Crystals with the wurtzite structure: formation energy, volume per atom and lattice parameter c

This table collects calculated formation energy, volume per atom and lattice parameter c for 9 crystals with the wurtzite structure, obtained with SevenNet-l3i5 in SevenNet 0.13.0.

```
crystal	formation energy (eV/atom)	volume per atom (Å³)	c (Å)
SiSn	0.1721	28.222	7.05
GeSn	0.0086	29.149	7.11
GaAs	-0.3352	23.791	6.66
GaP	-0.4135	20.920	6.39
BP	-0.4203	11.750	5.31
ZnSe	-0.7086	23.725	6.67
ZnS	-0.8102	20.270	6.32
CuF	-0.9916	11.831	6.91
MgO	-2.6221	12.210	5.10
```

- SiSn has the highest formation energy in the table, 0.1721 eV/atom, and MgO has the lowest, -2.6221 eV/atom.
- The volume per atom and the formation energy tend to rise together: a larger volume per atom usually goes with a higher formation energy.
- Compared with BP, ZnS has a larger volume per atom (20.270 Å³ against 11.750 Å³) but a lower formation energy (-0.8102 eV/atom against -0.4203 eV/atom), which runs against the trend.